Films with (11-20) faces: ionisation energy, surface energy and minimum direct gap

In this experiment the ionisation energy, surface energy and minimum direct gap of 11 films with (11-20) faces were computed with PBEsol, and VASP 6.6.1 was used for all runs. The table collects the results.

```
crystal             crystal structure    film  ionisation energy (eV)  surface energy (J/m²)  minimum direct gap (eV)
Al2GaN3(11-20)                  P-3m1   7.3 Å                    4.58                  2.904                    0.221
Ga4SbAsP2(11-20)                  R3m   6.0 Å                    5.08                  0.684                    0.289
Hg2TeSe(11-20)                   P3m1  11.2 Å                    5.12                  0.127                    0.491
GaIn2Sb2As(11-20)                P3m1   8.8 Å                    4.66                  0.457                    0.770
YZnPO(11-20)                     R-3m   5.8 Å                    4.32                  1.095                    1.238
AlInAs2(11-20)                   P3m1  10.4 Å                    5.18                  0.553                    1.250
AlAgS2(11-20)                    P3m1   8.7 Å                    5.83                  0.445                    1.434
ZnCd3Se4(11-20)                  P3m1  10.5 Å                    5.75                  0.276                    1.455
AlTlSeS(11-20)                    R3m   5.5 Å                    5.44                  0.302                    2.218
Li2Ag2BrCl3(11-20)                R3m   7.6 Å                    6.09                  0.248                    2.618
ZnSiO3(11-20)                     R3m   6.3 Å                    6.50                 -0.219                    2.858
```

No crystal here exceeds Al2GaN3(11-20) in surface energy, which reaches 2.904 J/m², and none falls below ZnSiO3(11-20), which comes to -0.219 J/m². As a rule, where the surface energy is higher, the ionisation energy is lower. Compare AlAgS2(11-20) with Hg2TeSe(11-20): although AlAgS2(11-20) has the higher surface energy, 0.445 J/m² as opposed to 0.127 J/m², its ionisation energy (5.83 eV) is higher than that of Hg2TeSe(11-20) (5.12 eV). The 3 crystals that contain gallium have a mean surface energy of 1.348 J/m², the others one of 0.353 J/m².